# Point defects in crystals that contain tin: change in volume per atom and distance to the site's neighbours

The following table holds 11 point defects in crystals that contain tin. For each of them the change in volume per atom and distance to the site's neighbours were calculated with PBEsol, and the program used was the unnamed code.

| crystal | crystal structure | defect | change in volume (%) | mean distance to neighbours (Å) |
|---|---|---|---|---|
| Si2Ge2SnC | P3m1 | 5.56% B, −2% biaxial strain in the (0001) plane | −0.4 | 1.62 |
| Ge2SnN4 | Imma | C-doped, cell of 28 atoms | 0.9 | 2.07 |
| Cu2ZnSnS4 | I-42m | Si-doped, cell of 32 atoms | −2.5 | 2.18 |
| SnPb3O6 | R-3 | 8.33% In | −1.0 | 2.18 |
| Si5Ge7Sn2 | R3m | Al-doped, cell of 42 atoms | 0.1 | 2.47 |
| ZnSnP2 | I-42d | Pb-doped, cell of 40 atoms | 0.5 | 2.60 |
| Ge11Sn5 | Pmm2 | 4.55% As | 0.8 | 2.60 |
| CdSnSb2 | R3m | Se-doped, cell of 28 atoms | −0.6 | 2.83 |
| Sn5Se7 | C2/m | 20% Bi | 1.4 | 2.86 |
| SnTe | rock salt | Ge-doped, cell of 32 atoms | −2.3 | 2.91 |
| SnAs | rock salt | 3.7% Sb | 0.8 | 2.96 |

The change in volume per atom ranges from −2.5 % for Si-doped Cu2ZnSnS4 up to 1.4 % for Sn5Se7 with 20% Bi. The distance to the site's neighbours and the change in volume per atom do not appear to be related in any clear way here. Take Ge-doped SnTe and SnAs with 3.7% Sb: their distances to the site's neighbours (2.91 Å and 2.96 Å) are close, while their changes in volume per atom (−2.3 % and 0.8 %) are clearly apart.